Calculations with PBEsol in VASP were carried out for 10 oxygen vacancies, and the resulting defect formation energy and maximum shift of a host atom are tabulated below.

| crystal | crystal structure | defect | defect formation energy (eV) | max. shift of a host atom (Å) |
|---|---|---|---|---|
| ZrHfO4 | P-4m2 | O vacancy (next to 2 Hf), cell of 23 atoms | 6.286 | 0.08 |
| MgZn2O3 | P3m1 | O vacancy (site 6 of 6), cell of 35 atoms | 3.882 | 0.31 |
| BaSrO2 | C2/m | O vacancy, −3.6% biaxial strain in the (11-20) plane, cell of 35 atoms | 6.081 | 0.13 |
| ZrTi3O8 | C222 | O vacancy (site 1 of 3), cell of 35 atoms | 5.379 | 0.19 |
| Ba2TiMnO6 | Fm-3m | O vacancy, cell of 29 atoms | 3.489 | 0.17 |
| SiO2 | P1 | O vacancy (site 1 of 8), cell of 23 atoms | 1.347 | 0.29 |
| ZrHf3O8 | I-42m | O vacancy (4-fold site), cell of 23 atoms | 6.277 | 0.09 |
| Mg5ZnO6 | Cmmm | O vacancy (site 3 of 4), cell of 23 atoms | 5.656 | 0.26 |
| ReWO6 | Cmmm | O vacancy (site 2 of 6), cell of 23 atoms | 4.132 | 0.36 |
| Rb2WO4 | C2/m | O vacancy (site 2 of 3), cell of 27 atoms | 5.086 | 0.29 |

Crystals with a larger maximum shift of a host atom tend to have a lower defect formation energy. The O vacancy in Rb2WO4 does not follow this tendency. Compared with the O vacancy in Ba2TiMnO6, it has the larger maximum shift of a host atom (0.29 Å against 0.17 Å), but the higher defect formation energy (5.086 eV against 3.489 eV). Among the crystals listed, the defect formation energy is highest for the O vacancy in ZrHfO4 at 6.286 eV and lowest for the O vacancy in SiO2 at 1.347 eV. Crystals that contain zirconium, 3 in number, have a mean defect formation energy of 5.981 eV. For the others the mean is 4.239 eV. All defects are taken as neutral. Their energies are given for atoms exchanged with the pure elements.